A table of crystals that contain chromium with their Fermi velocity, degree of spin polarisation near the Fermi level and maximum atomic spin moment

For this exercise, the Fermi velocity, degree of spin polarisation near the Fermi level and maximum atomic spin moment of 10 crystals that contain chromium were calculated with LDA, using GPAW 26.7.0, and collected in the table below. The calculations started from structures that had been relaxed with PBEsol.

```
crystal   structure  mean Fermi velocity (×10⁵ m/s)  degree of spin polarisation (%)  max. spin moment of an atom (μB)
CrAgTeSe        R3m                            3.55                             98.6                               2.8
TaCrN2         I4mm                            3.04                             29.0                               1.3
CrCuTe2       P-4m2                            3.82                             99.7                               2.9
HfCr        WC type                            2.83                              5.2                               1.8
CrSe      NiAs type                            3.08                             27.6                               2.8
TiCrCN          R3m                            2.06                             40.2                               0.8
CrS       NiAs type                            2.89                              3.1                               1.9
NbCrCN          R3m                            2.51                             37.3                               1.6
CrGe       P6_3/mmc                            2.06                             58.3                               1.9
CrTe      NiAs type                            3.40                             35.6                               2.9
```

When the crystals were compared by maximum atomic spin moment and by Fermi velocity, a larger maximum atomic spin moment was mostly matched by a higher Fermi velocity. Comparing CrGe with TaCrN2 gave a counterexample. The maximum atomic spin moment of CrGe, 1.9 μB, was larger than that of TaCrN2, 1.3 μB, whereas its Fermi velocity, 2.06 ×10⁵ m/s, was lower than the 3.04 ×10⁵ m/s found for TaCrN2. Taking only the 3 crystals that contain tellurium, we obtained a mean Fermi velocity of 3.59 ×10⁵ m/s, compared with 2.64 ×10⁵ m/s for all others. The series CrS 2.89 ×10⁵ m/s, CrSe 3.08 ×10⁵ m/s, CrTe 3.40 ×10⁵ m/s replaced a single element by the next one down its group, and each replacement raised the Fermi velocity.